**Data set: volume per atom, formation energy, elastic constant C44 and Young's modulus of crystals that contain ruthenium**

UPET was used with PET-OMAD-S to calculate the volume per atom, formation energy, elastic constant C44 and Young's modulus of the 15 crystals that contain ruthenium tabulated below.

| crystal | volume per atom (Å³) | formation energy (eV/atom) | C44 (GPa) | Young's modulus (GPa) |
|---|---|---|---|---|
| Lu4Ag2AuRu (R-3m) | 20.451 | -0.526 | 31 | 90.45 |
| LaRu4As12 (Im-3) | 18.067 | -0.488 | 74 | 191.87 |
| Sc4ZnGa2Ru (R-3m) | 17.459 | -0.592 | 34 | 109.26 |
| LiIn2Ru (Heusler) | 16.604 | -0.169 | 72 | 113.66 |
| RuWSi (half-Heusler) | 15.944 | -0.112 | 78 | 172.71 |
| Ta2PtRu (I4/mmm) | 15.678 | -0.473 | 106 | 230.30 |
| Ta2CuRu (I4/mmm) | 15.001 | -0.084 | 86 | 157.80 |
| TiNbRu2 (Heusler) | 14.842 | -0.457 | 79 | 193.39 |
| TiTaRu2 (Heusler) | 14.841 | -0.539 | 87 | 207.12 |
| AgRu3 (P4/mmm) | 14.150 | 0.372 | 132 | 301.78 |
| Ru3Mo2 (P3m1) | 14.139 | 0.087 | 12 | 99.39 |
| TiAlRu2 (Heusler) | 13.625 | -0.770 | 94 | 249.68 |
| PtRu5 (P-6m2) | 13.588 | 0.020 | 125 | 401.03 |
| Al7Cu3Ir2Ru2 (P4mm) | 13.066 | -0.567 | 102 | 211.77 |
| RuSi (P2_13) | 12.877 | -0.711 | 118 | 236.91 |

Sorting the table by elastic constant C44 shows that the Young's modulus is mostly higher where the elastic constant C44 is higher, though not in every case. Ta2PtRu and TiAlRu2 go against this tendency. The elastic constant C44 of Ta2PtRu is higher (106 GPa compared with 94 GPa), but its Young's modulus, at 230.30 GPa, is lower than the 249.68 GPa of TiAlRu2. Across the set, elastic constant C44 ranges from 12 GPa for Ru3Mo2 to 132 GPa for AgRu3.